## Calculated substitution energy and maximum gap near the Fermi level for silver-doped crystals

We calculated substitution energy and maximum gap near the Fermi level for 11 silver-doped crystals. All values come from r2SCAN calculations carried out in GPAW 26.7.0.

```json
[
  {"crystal": "CuInS2", "crystal structure": "I-42d", "defect": "Ag-doped, cell of 32 atoms", "substitution energy (eV)": 1.811, "max. gap near the Fermi level (eV)": 0.42},
  {"crystal": "Cu2HgBr4", "crystal structure": "I-42m", "defect": "Ag-doped, cell of 35 atoms", "substitution energy (eV)": 0.060, "max. gap near the Fermi level (eV)": 0.58},
  {"crystal": "CdAs2", "crystal structure": "I4_122", "defect": "Ag-doped, cell of 24 atoms", "substitution energy (eV)": 1.185, "max. gap near the Fermi level (eV)": 0.62},
  {"crystal": "BaMg2P2", "crystal structure": "P-3m1", "defect": "Ag-doped, cell of 30 atoms", "substitution energy (eV)": 2.285, "max. gap near the Fermi level (eV)": 1.32},
  {"crystal": "CaMgF4", "crystal structure": "P4/mmm", "defect": "Ag-doped, cell of 24 atoms", "substitution energy (eV)": 9.413, "max. gap near the Fermi level (eV)": 5.29},
  {"crystal": "K2NaAlF6", "crystal structure": "Fm-3m", "defect": "Ag-doped, cell of 40 atoms", "substitution energy (eV)": 4.398, "max. gap near the Fermi level (eV)": 4.53},
  {"crystal": "SrF2", "crystal structure": "fluorite", "defect": "Ag-doped, cell of 24 atoms", "substitution energy (eV)": 9.437, "max. gap near the Fermi level (eV)": 4.78},
  {"crystal": "CdZnS2", "crystal structure": "P-4m2", "defect": "Ag-doped, cell of 32 atoms", "substitution energy (eV)": 2.184, "max. gap near the Fermi level (eV)": 1.72},
  {"crystal": "ZnCdTeSe", "crystal structure": "R3m", "defect": "Ag-doped, cell of 28 atoms", "substitution energy (eV)": 1.704, "max. gap near the Fermi level (eV)": 0.97},
  {"crystal": "ZnCd3Se2S2", "crystal structure": "P3m1", "defect": "Ag-doped, cell of 32 atoms", "substitution energy (eV)": 1.987, "max. gap near the Fermi level (eV)": 1.19},
  {"crystal": "LiBr", "crystal structure": "wurtzite", "defect": "Ag-doped, cell of 36 atoms", "substitution energy (eV)": 2.664, "max. gap near the Fermi level (eV)": 4.57}
]
```

Of all the entries, Ag-doped CaMgF4 reaches the largest maximum gap near the Fermi level and Ag-doped CuInS2 the smallest, with 5.29 eV and 0.42 eV respectively. Crystals with a larger maximum gap near the Fermi level tend to have a higher substitution energy as well, though not in every case.

The tendency does not hold for Ag-doped CdAs2 and Ag-doped CuInS2. Although the maximum gap near the Fermi level of Ag-doped CdAs2 is larger (0.62 eV compared with 0.42 eV), its substitution energy of 1.185 eV is lower than the 1.811 eV of Ag-doped CuInS2. Separating the table into crystals that contain fluorine and those that do not gives mean maximum gaps near the Fermi level of 4.87 eV for the 3 in the first group and 1.42 eV for the rest. The defects are neutral, and their energies are for atoms exchanged with the pure elements.